# Crystals of two elements: formation energy and volume per atom

The values in the table are not measured but calculated: formation energy and volume per atom for 9 crystals of two elements, obtained with r2SCAN in VASP 6.6.1. The mean atomic mass is not a result of the calculations. It follows directly from the chemical formula.

| crystal | structure | formation energy (eV/atom) | volume per atom (Å³) | mean atomic mass (u) |
|---|---|---|---|---|
| TaAg2 | P6_422 | 0.5940 | 17.43 | 132.2 |
| AlOs3 | Fm-3m | 0.1949 | 14.11 | 149.4 |
| CrTe | NiAs type | −0.3893 | 23.78 | 89.8 |
| Na2S | Pnma | −1.2522 | 21.06 | 26.0 |
| TiO2 | P4_12_12 | −3.2234 | 24.34 | 26.6 |
| CoSn2 | I4/mcm | 0.0959 | 18.05 | 98.8 |
| NbAs2 | C2/m | −0.6197 | 18.19 | 80.9 |
| HfGe | rock salt | −0.6765 | 19.84 | 125.6 |
| CaMg3 | Fm-3m | −0.0510 | 25.88 | 28.2 |

Crystals with a larger volume per atom mostly have a lower mean atomic mass. Not every pair follows this. Although CaMg3 has a larger volume per atom than Na2S (25.88 Å³ against 21.06 Å³), its mean atomic mass is higher (28.2 u against 26.0 u). Looking down the volume per atom column, the largest value belongs to CaMg3 (25.88 Å³) and the smallest to AlOs3 (14.11 Å³).